Crystals of two elements: elastic constant C13, Poisson's ratio, bulk modulus and elastic constant C11

Unnamed-code calculations at the PBEsol level provide the elastic constant C13, Poisson's ratio, bulk modulus and elastic constant C11 listed here for 8 crystals of two elements.

```
crystal           C13 (GPa)  Poisson's ratio  bulk modulus (GPa)  C11 (GPa)
TiNb3 (P4/mmm)          131           0.4528               160.7     224.65
ThPt3 (P6_3/mmc)        154           0.3846               199.1     302.67
TiAg3 (P6_3/mmc)         80           0.3614               121.3     162.51
LaPd5 (P6/mmm)          108           0.3389               150.1     217.82
Gd2O3 (R-3c)             91           0.3189               136.2     251.46
Nb3S4 (P6_3/m)           89           0.2736               103.2     155.88
HfAl2 (P6/mmm)           76           0.2634               116.6     186.72
In2Te5 (I4/m)             8           0.1925                19.7      42.22
```

Where the bulk modulus is higher, the Poisson's ratio tends to be higher too. Compared with TiNb3, ThPt3 has the higher bulk modulus (199.1 GPa against 160.7 GPa), yet its Poisson's ratio, at 0.3846 against 0.4528, is lower. Poisson's ratio ranges from 0.1925 for In2Te5 to 0.4528 for TiNb3.